Band gap and formation energy for a set of crystals that contain iodine

This table holds the band gap and formation energy that I calculated for 13 crystals that contain iodine. The calculations were done with PBEsol in Quantum ESPRESSO. The mean atomic mass is not a result of the calculations. It follows directly from the formula.

| crystal | band gap (eV) | formation energy (eV/atom) | mean atomic mass (u) |
|---|---|---|---|
| K5ICl4 (R-3m) | 3.5 | -1.9159 | 46 |
| Na3Li3I2Cl4 (P2/m) | 3.0 | -1.6600 | 40 |
| K3LiI4 (Pm-3m) | 3.4 | -1.5004 | 79 |
| Li4I3Cl (Pm-3m) | 4.1 | -1.4551 | 55 |
| K4PbI6 (Pbam) | 3.0 | -1.4040 | 102 |
| CaLi4Se2I2 (P4/mmm) | 2.3 | -1.3594 | 53 |
| RbLi3I4 (Pm-3m) | 3.3 | -1.2906 | 77 |
| Ca2SnPI3 (P4/mmm) | 0.0 | -1.1358 | 87 |
| Sn2INF4 (Pmmm) | 0.0 | -1.0121 | 57 |
| Cs2Au2I5Cl (I4mm) | 0.4 | -0.9432 | 133 |
| CaZnAsI (Pmm2) | 1.0 | -0.7182 | 77 |
| CaMg2CdI2N2 (Cmm2) | 1.1 | -0.6849 | 60 |
| Cu6ICl5 (Cmmm) | 0.0 | -0.2121 | 57 |

As a rule, the band gap is smaller where the formation energy is higher, though not in every case. CaMg2CdI2N2 and Ca2SnPI3 are an exception. CaMg2CdI2N2 has the higher formation energy (-0.6849 eV/atom against -1.1358 eV/atom). Yet its band gap is larger, at 1.1 eV against 0.0 eV. Another exception concerns Li4I3Cl and Na3Li3I2Cl4: Li4I3Cl has the higher formation energy (-1.4551 eV/atom against -1.6600 eV/atom), yet its band gap is larger than that of Na3Li3I2Cl4 (4.1 eV against 3.0 eV). Averaged over the 3 crystals that contain potassium, the formation energy is -1.6068 eV/atom, against -1.0471 eV/atom for the remaining ones.